## Films that contain silver and their density of states near the Fermi level and work function

Listed here are 10 films that contain silver with their density of states near the Fermi level and work function. All values were calculated with r2SCAN in VASP 6.6.1. The crystal structures were relaxed with PBE before these calculations.

```
crystal	crystal structure	film	DOS within 0.2 eV of the Fermi level (states/eV per atom)	work function (eV)
InAg2(11-20)	R-3m	7.8 Å	0.3	4.139
Cs2AgF4(001)	I4/mmm	14.8 Å	0.5	4.435
SrAg2(110)	–	8 Å, Ag at the surface	0.5	3.213
Ti2Ag(0001)	–	14 Å, Ag at the surface	0.9	3.664
CoAg(10-10)	R-3m	6.3 Å	0.6	4.459
AgPd5(10-10)	–	14 Å, Ag at the surface	1.8	4.705
Ag3As(0001)	P6_3/mmc	4.8 Å	0.3	4.464
Al2AgPd(110)	Heusler	6.6 Å	0.4	4.755
Ni3Ag2Sn2(001)	C2/m	5.1 Å	0.9	4.394
Al2CuAg2(010)	Immm	3.9 Å	0.5	4.081
```

No clear connection between work function and density of states near the Fermi level appears in these data. A close match in work function does not mean a close match in density of states near the Fermi level: AgPd5(10-10) and Al2AgPd(110) have 4.705 eV and 4.755 eV, but 1.8 states/eV per atom and 0.4 states/eV per atom.